The values in this table are band gap and volume per atom for 9 crystals of space group P2/c, calculated in the unnamed code at the r2SCAN level. The mean atomic mass is listed for reference. It is fixed by the formula rather than computed.

| crystal | mean atomic mass (u) | band gap (eV) | volume per atom (Å³) |
|---|---|---|---|
| Al3Ag | 47.20 | 0.0 | 16.351 |
| CaCuAuSn2 | 107.60 | 0.0 | 22.846 |
| NiWSe4 | 93.07 | 0.0 | 19.231 |
| Mg2ZnPb2 | 105.68 | 0.0 | 25.644 |
| AgAuTe4 | 135.87 | 0.0 | 29.450 |
| ZrTiS4 | 44.56 | 0.5 | 22.135 |
| MgWO4 | 45.36 | 3.8 | 10.928 |
| YTaO4 | 55.64 | 4.6 | 12.268 |
| ScTaO4 | 48.32 | 4.7 | 11.644 |

AgAuTe4 has the largest volume per atom, at 29.450 Å³, while MgWO4 has the smallest, at 10.928 Å³. In most cases, a crystal whose band gap is larger has a volume per atom that is smaller. An example that does not fit is ZrTiS4 against Al3Ag: 0.5 eV against 0.0 eV in band gap, but 22.135 Å³ against 16.351 Å³ in volume per atom, so the volume per atom of ZrTiS4 is larger. Splitting the table helps here: the 3 crystals that contain oxygen average 11.613 Å³ in volume per atom, the others 22.610 Å³.